The table lists the ionisation energy, band gap and mean nearest-neighbour distance of 10 films that contain oxygen. All values were calculated with HSE06 in VASP.

\begin{tabular}{lrrrrr}
\hline
crystal & crystal structure & film & ionisation energy (eV) & band gap (eV) & mean nearest-neighbour distance (Å) \\
\hline
LiInSi2O6(001) & C2/c & 5.1 Å & 7.0 & 2.9 & 1.6784 \\
ZrGeO4(101) & I4\_1/a & 4.4 Å & 8.1 & 5.0 & 1.7879 \\
NbAlO4(010) & P2\_12\_12 & 4.9 Å & 7.6 & 4.2 & 1.8233 \\
Ta2ZnO6(001) & P4\_2/mnm & 13.7 Å & 8.3 & 4.2 & 1.9128 \\
CaAl2O4(010) & P2\_1/m & 9.4 Å & 6.4 & 5.3 & 1.9329 \\
TaNO(100) & P2\_1/c & 4.9 Å & 7.4 & 2.2 & 1.9481 \\
SnO2(101) & rutile & 5.3 Å & 8.4 & 2.4 & 1.9890 \\
In2O3(0001) & R-3c & 9.7 Å & 7.1 & 2.9 & 2.0728 \\
La2O3(10-11) & P-3m1 & 11.8 Å & 2.8 & 1.8 & 2.2810 \\
KTlO(010) & C2/m & 7.2 Å & 4.0 & 2.0 & 2.3884 \\
\hline
\end{tabular}

CaAl2O4(010) has the largest band gap in the table, at 5.3 eV. La2O3(10-11) has the smallest, at 1.8 eV. Where the band gap is larger, the mean nearest-neighbour distance is usually smaller. Compare CaAl2O4(010) with LiInSi2O6(001). The band gap is larger for CaAl2O4(010) (5.3 eV against 2.9 eV). The mean nearest-neighbour distance is larger for CaAl2O4(010) (1.9329 Å against 1.6784 Å). This runs against the tendency.